The table below lists the distance to the site's neighbours, density of states near the Fermi level and substitution energy of 18 point defects in crystals that contain magnesium, all calculated with PBEsol in the unnamed code.

```
crystal    crystal structure                                                             defect  mean distance to neighbours (Å)  DOS within 0.4 eV of the Fermi level (states/eV per atom)  substitution energy (eV)
Mg3Ni3As4              P-43m                                         Li-doped, cell of 30 atoms                             2.73                                                      0.420                    −0.151
MgW                     Cmmm  Cd-doped, −1% biaxial strain in the (010) plane, cell of 36 atoms                             2.97                                                      0.571                     0.013
Ba2MgGa7               P-4m2                                         Ag-doped, cell of 40 atoms                             2.63                                                      0.312                     0.132
MgSi                     P-1                                         Pb-doped, cell of 36 atoms                             3.00                                                      0.302                     0.989
MgCo3O4                 P2/m                                         Ni-doped, cell of 32 atoms                             2.06                                                      0.701                     0.055
Mg2Pd3Si                R-3m                                         Bi-doped, cell of 24 atoms                             2.68                                                      0.288                     1.823
La2Mg17                 R-3m                                         Ba-doped, cell of 38 atoms                             3.82                                                      0.477                     0.016
MgB2                  P6/mmm                                          P-doped, cell of 72 atoms                             1.91                                                      0.217                    −0.441
YMgAg                  P-62m                                         Sr-doped, cell of 27 atoms                             3.33                                                      0.833                     0.418
MgRh6As4               P-6m2                                         Pt-doped, cell of 33 atoms                             2.54                                                      0.460                     0.420
Mg2Ga3Ru                R-3m                                         Al-doped, cell of 24 atoms                             2.81                                                      0.397                    −0.042
MgPd2Pt5              I4/mmm                                         Ag-doped, cell of 32 atoms                             2.78                                                      0.924                     0.235
MgSc               CsCl type                                         Li-doped, cell of 32 atoms                             3.05                                                      1.137                     0.569
MgCrF6                   R-3                                         In-doped, cell of 32 atoms                             2.07                                                      0.378                     1.733
MgCu2O3                 Pmmn                                          F-doped, cell of 48 atoms                             2.08                                                      0.377                    −0.552
Mg2VO4                spinel                                          P-doped, cell of 28 atoms                             2.03                                                      0.294                     5.738
Mg6GaSb                 Pmm2                                         Bi-doped, cell of 32 atoms                             3.19                                                      0.434                     0.211
Mg3Sc             Cu3Au type                                         Li-doped, cell of 32 atoms                             3.16                                                      0.876                     0.333
```

Comparing distance to the site's neighbours and substitution energy in this table, no clear relation between the two appears. Two crystals, Ni-doped MgCo3O4 and P-doped Mg2VO4, have nearly equal distance to the site's neighbours (2.06 Å, 2.03 Å). Their substitution energy, on the other hand, is clearly different: 0.055 eV compared with 5.738 eV. A quick scan shows that the substitution energy ranges from −0.552 eV for F-doped MgCu2O3 up to 5.738 eV for P-doped Mg2VO4.

A note on the defects: they are neutral, and their energies are for atoms exchanged with the pure elements.